## Crystals of three elements: computed Young's modulus, density and Debye temperature

The following table holds the Young's modulus, density and Debye temperature of 11 crystals of three elements. All values come from calculations with PET-OMat-S in UPET.

```
crystal	structure	Young's modulus (GPa)	density (g/cm³)	elastic Debye temperature (K)
ScAuTe2	R3m	10.80	6.1	83.6
Ag3BiS3	R3c	20.20	6.3	127.0
Cd3HgSe4	P-43m	39.38	5.9	169.4
Ni3Au5Sn8	P-3m1	74.07	10.4	196.8
FeAgPd6	P4/mmm	133.35	10.9	287.4
HfGeN2	C2/m	177.91	9.0	395.6
BaZrO3	cubic perovskite	227.55	6.0	518.8
Zr2HfN3	Cmmm	334.87	9.3	544.6
Ta2NbC3	C2/c	436.64	12.0	559.5
TaVSi4	P6_222	303.54	6.9	584.0
Zr5TiN6	C2/m	327.40	6.9	628.9
```

Ta2NbC3 gives the highest Young's modulus, 436.64 GPa. At the other end, ScAuTe2 gives 10.80 GPa. The table shows a tendency for the Debye temperature to increase with the Young's modulus. A comparison of Zr2HfN3 and TaVSi4 runs against this tendency. Zr2HfN3 has the higher Young's modulus of the two (334.87 GPa against 303.54 GPa), while its Debye temperature (544.6 K) is lower than that of TaVSi4 (584.0 K). Ta2NbC3 and Zr5TiN6 contradict the tendency too. The Young's modulus is 436.64 GPa for Ta2NbC3 and 327.40 GPa for Zr5TiN6, so Ta2NbC3 has the higher Young's modulus, yet the Debye temperature of Ta2NbC3, at 559.5 K, is lower than the value of 628.9 K for Zr5TiN6.